# Formation energy, band gap and lattice parameter a of crystals of space group P3m1 that contain iodine

None of the values below were measured. The formation energy, band gap and lattice parameter a of these 7 crystals of space group P3m1 that contain iodine were calculated with rev-vdW-DF2 in Quantum ESPRESSO 7.5.

| crystal | formation energy (eV/atom) | band gap (eV) | a (Å) |
|---|---|---|---|
| Ca3SnI8 | −1.6951 | 2.08 | 4.4666 |
| CaPb2I6 | −1.2707 | 2.32 | 4.5365 |
| ZnPb2I6 | −0.8331 | 1.40 | 4.3436 |
| HgPb2I6 | −0.7748 | 1.23 | 4.4726 |
| TiAsI | −0.7497 | 0.76 | 3.7462 |
| P4IN | 0.2757 | 0.00 | 3.1986 |
| As4IN | 0.2850 | 0.00 | 3.5259 |

Where the lattice parameter a is larger, the band gap is mostly larger too. Not every pair fits. With a lattice parameter a of 4.4726 Å, HgPb2I6 is ahead of Ca3SnI8 at 4.4666 Å, but its band gap of 1.23 eV is smaller than the 2.08 eV of Ca3SnI8. Looking at lattice parameter a alone, CaPb2I6 leads with 4.5365 Å, and P4IN trails with 3.1986 Å.